## Progress table: minimum optical phonon frequency, maximum zone-centre phonon frequency without LO shift and volume per atom of crystals that contain germanium

In this round I calculated minimum optical phonon frequency, maximum zone-centre phonon frequency without LO shift and volume per atom for 7 crystals that contain germanium using MACE 0.3.16 with MACE-MPA-0, and I list the values here.

| crystal | min. optical phonon at Γ (cm⁻¹) | max. phonon at Γ, no LO shift (cm⁻¹) | volume per atom (Å³) |
|---|---|---|---|
| RuGe2 (I4/mmm) | 122.74 | 200 | 15.34 |
| Si2Ge (C2/m) | 108.94 | 413 | 21.29 |
| BaGe2 (CdI2 type) | 102.90 | 170 | 28.70 |
| TaRuGe (P4/nmm) | 73.24 | 253 | 16.62 |
| Si4Ge3Sn3 (Imm2) | 33.88 | 356 | 25.21 |
| HfNbGeO6 (Imm2) | -221.03 | 626 | 10.57 |
| MgGeO3 (I4/mcm) | -288.27 | 814 | 9.85 |

As far as I can see, the maximum zone-centre phonon frequency without LO shift tends to run against the volume per atom: where the volume per atom is larger, the maximum zone-centre phonon frequency without LO shift is usually lower. I note an exception in Si2Ge compared with RuGe2: its volume per atom is larger (21.29 Å³ versus 15.34 Å³), while its maximum zone-centre phonon frequency without LO shift is higher (413 cm⁻¹ versus 200 cm⁻¹). Among these results, MgGeO3 has the smallest volume per atom (9.85 Å³) and BaGe2 the largest volume per atom (28.70 Å³).

The phonon frequencies below follow the usual convention, with imaginary frequencies shown as negative. When I find a negative frequency, I take it to mean that the structure is unstable in this form.